# Results for crystals of space group Pm that contain sulfur: formation energy and band gap

The table below lists the formation energy and band gap of 9 crystals of space group Pm that contain sulfur, which I calculated with PBE in Quantum ESPRESSO. Note on the mean atomic mass: it follows from the formula and does not depend on the calculations.

| crystal | formation energy (eV/atom) | mean atomic mass (u) | band gap (eV) |
|---|---|---|---|
| Ta3S2O2 | −1.314 | 91 | 0.0 |
| Zn6Hg4Te5Se4S | −0.367 | 109 | 0.0 |
| Hg4TeSe2S | −0.144 | 140 | 0.0 |
| CdSn2Pb3S6 | −0.490 | 97 | 0.2 |
| Cd4TeSe2S | −0.558 | 96 | 0.2 |
| Zn4TeSe2S | −0.628 | 72 | 0.6 |
| BaZn4Pb7S12 | −0.715 | 93 | 1.4 |
| MgZn2CdS4 | −0.914 | 49 | 1.9 |
| Na2H2SO | −0.968 | 16 | 2.9 |

The band gap decreases monotonically along Zn4TeSe2S 0.6 eV, Cd4TeSe2S 0.2 eV, Hg4TeSe2S 0.0 eV, where only one element changes down a group. In general, the mean atomic mass is lower where the band gap is larger, though not in every case. This does not hold for CdSn2Pb3S6 and Ta3S2O2. Although the band gap of CdSn2Pb3S6 is larger (0.2 eV compared with 0.0 eV), its mean atomic mass of 97 u is higher than the 91 u of Ta3S2O2. Of the crystals in the table, 4 contain selenium. Their mean band gap is 0.2 eV, while that of the others is 1.3 eV.